The table lists volume per atom, elastic constant C13 and shear modulus for 13 crystals that contain calcium. I calculated all values with SevenNet-0 in SevenNet 0.13.0.

| crystal | structure | volume per atom (Å³) | C13 (GPa) | shear modulus (GPa) |
|---|---|---|---|---|
| SrCa6Pb | P4/mmm | 39.1 | 15.2 | 6.18 |
| SrCaBi | I4/mmm | 37.1 | 16.7 | 9.57 |
| CaIn2AsP | P6_3mc | 26.5 | 30.4 | 23.84 |
| Ca3Ag3As2P | P-62m | 21.3 | 43.5 | 22.02 |
| Ca2Al3As3 | P4mm | 21.2 | 42.5 | 6.84 |
| SrCaCo8Sn4 | I422 | 17.0 | 61.8 | 19.99 |
| NaCaO2 | P4/mmm | 14.0 | 38.5 | 33.67 |
| Ca2WTeO8 | I-4 | 13.7 | 39.5 | 20.67 |
| Ca2ZnCdO4 | P4/mmm | 13.1 | 77.1 | 57.57 |
| Ca3Ru2O7 | I4/mmm | 12.7 | 129.8 | 38.50 |
| CaCuO2 | P4/mmm | 12.0 | 30.1 | 58.06 |
| CaFeCO2 | P4/mmm | 11.0 | 58.0 | 69.65 |
| CaZrAl2O6 | P4/mmm | 10.1 | 121.3 | 113.50 |

Of all entries, CaZrAl2O6 has the highest shear modulus (113.50 GPa) and SrCa6Pb the lowest (6.18 GPa). A larger volume per atom tends to go with a lower shear modulus, though not in every case. Compare CaIn2AsP and SrCaCo8Sn4. The volume per atom of CaIn2AsP is larger (26.5 Å³ against 17.0 Å³), but its shear modulus, 23.84 GPa, is higher than that of SrCaCo8Sn4, 19.99 GPa. I split the table: 7 crystals contain oxygen, with a mean shear modulus of 55.95 GPa. The rest have a mean of 14.74 GPa.